## Crystals of three elements, calculated effective electron mass and volume per atom

The table lists effective electron mass and volume per atom for 12 crystals of three elements, calculated with r2SCAN in VASP.

```
crystal                    electron mass (mₑ)  volume per atom (Å³)
MnCdSe2 (R3m)                           0.091                  27.3
Zn2SnO4 (Pbam)                          0.209                  11.6
CuRhO2 (R-3m)                           0.555                  11.8
ZnSnO3 (R-3)                            0.221                  11.5
Ga2BP3 (Imm2)                           0.335                  17.0
Sc3InN4 (Pmm2)                          0.773                  13.8
ScBiO3 (I4/mcm)                         0.322                  13.1
Y2GaN3 (I4/mmm)                         0.307                  13.3
Al2Ga3N5 (I-4m2)                        0.240                  11.0
ScIn2N3 (P-3m1)                         0.175                  12.3
Ag3AsS4 (I-42m)                         0.154                  22.7
RbNiF3 (cubic perovskite)               2.402                  13.4
```

The largest effective electron mass is found for RbNiF3 and the smallest effective electron mass for MnCdSe2, at 2.402 mₑ and 0.091 mₑ. In this set, the volume per atom does not follow the effective electron mass in any clear way.